Survey of distance to the site's neighbours, change in volume per atom and maximum gap near the Fermi level across arsenic-doped crystals

The following 10 arsenic-doped crystals were calculated with PBE. The program was the unnamed code. The table shows their distance to the site's neighbours, change in volume per atom and maximum gap near the Fermi level.

<table>
<tr><th>crystal</th><th>crystal structure</th><th>defect</th><th>mean distance to neighbours (Å)</th><th>change in volume (%)</th><th>max. gap near the Fermi level (eV)</th></tr>
<tr><td>LaGd3O6</td><td>Pm</td><td>As-doped, cell of 30 atoms</td><td>3.0433</td><td>6.27</td><td>1.6</td></tr>
<tr><td>Zn2SeS</td><td>P3m1</td><td>As-doped, +1% biaxial strain in the (0001) plane, cell of 36 atoms</td><td>2.4223</td><td>0.48</td><td>1.3</td></tr>
<tr><td>MgCdS2</td><td>P3m1</td><td>As-doped, cell of 36 atoms</td><td>2.6112</td><td>0.80</td><td>1.3</td></tr>
<tr><td>NaBiS2</td><td>R-3m</td><td>As-doped, cell of 28 atoms</td><td>2.9598</td><td>0.73</td><td>1.2</td></tr>
<tr><td>TaNO</td><td>P2_1/c</td><td>As-doped, cell of 24 atoms</td><td>2.3528</td><td>3.88</td><td>1.1</td></tr>
<tr><td>Ga2InP3</td><td>Cm</td><td>As-doped, −3.6% biaxial strain in the (11-20) plane, cell of 24 atoms</td><td>2.4893</td><td>0.61</td><td>0.7</td></tr>
<tr><td>AlGaIn2N4</td><td>Pm</td><td>As-doped, cell of 32 atoms</td><td>2.4338</td><td>4.33</td><td>0.6</td></tr>
<tr><td>MnS</td><td>R-3m</td><td>As-doped, cell of 28 atoms</td><td>2.5723</td><td>0.04</td><td>0.5</td></tr>
<tr><td>Sc4Se2SO3</td><td>C2</td><td>As-doped, cell of 40 atoms</td><td>2.6875</td><td>0.05</td><td>0.4</td></tr>
<tr><td>AlCuSeS</td><td>Cm</td><td>As-doped, −2.25% biaxial strain in the (11-20) plane, cell of 36 atoms</td><td>2.4248</td><td>-0.22</td><td>0.4</td></tr>
</table>

Here the maximum gap near the Fermi level does not follow the distance to the site's neighbours in any clear way. Of all entries, As-doped LaGd3O6 has the largest distance to the site's neighbours (3.0433 Å). At the other end stands As-doped TaNO, with 2.3528 Å.